Density and lattice parameter a in a set of crystals with the fluorite structure

For 13 crystals with the fluorite structure the calculated density and lattice parameter a are given below. The calculations used MACE-MPA-0 and were run in MACE 0.3.16. The mean atomic mass is not a calculated result. It follows directly from the formula.

```
crystal  density (g/cm³)   a (Å)  mean atomic mass (u)
HfH2              11.406  4.7194                    60
NiRu2              9.784  5.6156                    87
RhMo2              9.325  5.9438                    98
NiMo2              8.816  5.7367                    84
HfSe2              7.932  6.5555                   112
RhO2               7.766  4.8683                    45
HfCl2              6.854  6.2290                    83
CdF2               6.028  5.4929                    50
ZrH2               5.545  4.8157                    31
PbCl2              5.248  7.0604                    93
FeSi2              4.737  5.3953                    37
TiO2               4.705  4.8311                    27
SrBr2              3.989  7.4410                    82
```

There is a tendency for mean atomic mass and lattice parameter a to go up together, with some exceptions. RhMo2 and SrBr2 go against this tendency. RhMo2 has the higher mean atomic mass (98 u against 82 u), yet its lattice parameter a is smaller (5.9438 Å against 7.4410 Å). SrBr2 has the largest lattice parameter a here, at 7.4410 Å, and HfH2 the smallest, at 4.7194 Å.